Calculations with PBE+D3(BJ) in CP2K 2026.2 provided the minimum direct gap, density and volume per atom of 9 crystals that contain indium, which are listed in the table below. The column with the mean atomic mass is derived from the formula and not from any calculation.

| crystal | structure | minimum direct gap (eV) | density (g/cm³) | mean atomic mass (u) | volume per atom (Å³) |
|---|---|---|---|---|---|
| LiInS2 | Pna2_1 | 2.2 | 3.44 | 46.47 | 22.408 |
| LiInSe2 | I-42d | 1.6 | 4.53 | 69.93 | 25.655 |
| AlGaInAs3 | Cm | 0.5 | 4.88 | 72.72 | 24.734 |
| In4AsP3 | R3m | 0.2 | 4.90 | 78.39 | 26.544 |
| BaInBO3F2 | P-62c | 3.9 | 5.25 | 43.62 | 13.799 |
| In4Se3S | R3m | 0.2 | 5.26 | 91.03 | 28.721 |
| InBSbP | R3m | 0.7 | 5.28 | 69.59 | 21.879 |
| InSe | P6_3/mmc | 0.3 | 5.40 | 96.90 | 29.777 |
| In2CdSe4 | P-42m | 0.9 | 5.43 | 93.99 | 28.729 |

The mean atomic mass and the volume per atom tend to rise together: where the mean atomic mass is higher, the volume per atom is mostly larger too. AlGaInAs3 and LiInSe2 run against this tendency. AlGaInAs3 has the higher mean atomic mass of the two (72.72 u and 69.93 u), while its volume per atom is smaller (24.734 Å³ and 25.655 Å³).

With 29.777 Å³, the volume per atom of InSe is the largest in the table. That of BaInBO3F2, 13.799 Å³, is the smallest. Averaged over the 4 crystals that contain selenium, the volume per atom is 28.221 Å³. For the remaining crystals the mean is 21.873 Å³.